Computed minimum optical phonon frequency and mean nearest-neighbour distance of crystals of three elements

In UPET 0.3.1, we ran PET-OMat-S calculations on 13 crystals of three elements. The table holds the resulting minimum optical phonon frequency and mean nearest-neighbour distance.

| crystal | structure | min. optical phonon at Γ (cm⁻¹) | mean nearest-neighbour distance (Å) |
|---|---|---|---|
| Nb3SnS8 | P-4m2 | -100.0 | 2.49 |
| SrMnO3 | P6_3/mmc | -72.0 | 2.09 |
| FeCo6Pt7 | C2/m | 59.4 | 2.66 |
| AlGa4As5 | Cm | 67.3 | 2.49 |
| Co5Si3Ge2 | C2/m | 79.0 | 2.36 |
| TiVHg | I4mm | 89.7 | 2.78 |
| NiReP | Pnma | 92.7 | 2.26 |
| Cr3Pt2Re3 | Amm2 | 102.7 | 2.56 |
| HfWN2 | Imm2 | 106.0 | 2.22 |
| Mn3Co3Si2 | P-4m2 | 119.8 | 2.49 |
| CrGa2O4 | spinel | 125.6 | 2.04 |
| V2RuRe | Heusler | 146.5 | 2.62 |
| Ti3CN | R-3 | 204.7 | 2.10 |

No clear connection between the mean nearest-neighbour distance and the minimum optical phonon frequency can be seen in this table. SrMnO3 (mean nearest-neighbour distance 2.09 Å, minimum optical phonon frequency -72.0 cm⁻¹) and Ti3CN (mean nearest-neighbour distance 2.10 Å, minimum optical phonon frequency 204.7 cm⁻¹) show that two crystals with nearly equal mean nearest-neighbour distance can differ clearly in minimum optical phonon frequency. In the phonon table, a negative frequency stands for an imaginary one. An imaginary frequency means that the structure is not stable in this form.